Table of formation energy and density for crystals of space group R-3m

Here are 10 crystals of space group R-3m. The formation energy and density in each row come from SevenNet-l3i5+D3(BJ) calculations run in SevenNet.

\begin{tabular}{lrr}
\hline
crystal & formation energy (eV/atom) & density (g/cm³) \\
\hline
SnSiO4 & -1.82 & 2.635 \\
LiN3 & -0.27 & 1.868 \\
Y3AlN4 & -1.59 & 5.607 \\
KN3 & -0.29 & 1.623 \\
KBiS2 & -0.95 & 4.865 \\
NaN3 & -0.23 & 1.865 \\
RbN3 & -0.27 & 2.300 \\
Si5GeN8 & -0.96 & 4.513 \\
ZrSi5N8 & -1.04 & 4.452 \\
Ba3Ta2O8 & -3.01 & 6.489 \\
\hline
\end{tabular}

Crystals with a higher density mostly have a lower formation energy. KBiS2 and SnSiO4 go against this. KBiS2 has the higher density, 4.865 g/cm³ to 2.635 g/cm³, while its formation energy of -0.95 eV/atom is higher than the -1.82 eV/atom of SnSiO4. The density ranges from 1.623 g/cm³ for KN3 up to 6.489 g/cm³ for Ba3Ta2O8.